### The band gaps of crystals that contain selenium as calculated

For 8 crystals that contain selenium, the following table gives the band gaps. These values come from calculations with PBEsol, carried out in PySCF 2.15.1. The structures used here were not relaxed with the same method but had been relaxed beforehand with PBE+D3(BJ). While the other values are calculated, the mean atomic mass simply follows from the chemical formula of each crystal.

| crystal | structure | mean atomic mass (u) | band gap (eV) |
|---|---|---|---|
| Nb2SeS3 | P3m1 | 60.2 | 0.00 |
| W2Mo2Se3S5 | P3m1 | 79.7 | 0.56 |
| WMo3Te6Se2 | Pm | 116.3 | 0.00 |
| W3MoSe4S4 | Pm | 91.0 | 0.73 |
| NbMoSe2S2 | P3m1 | 68.5 | 0.00 |
| MoSeS | Pm | 69.0 | 0.66 |
| Hf4TeSe6S | Pm | 112.3 | 0.00 |
| HfSeS | P3m1 | 96.5 | 0.60 |

The mean atomic mass does not appear to follow the band gap in any clear way for these crystals.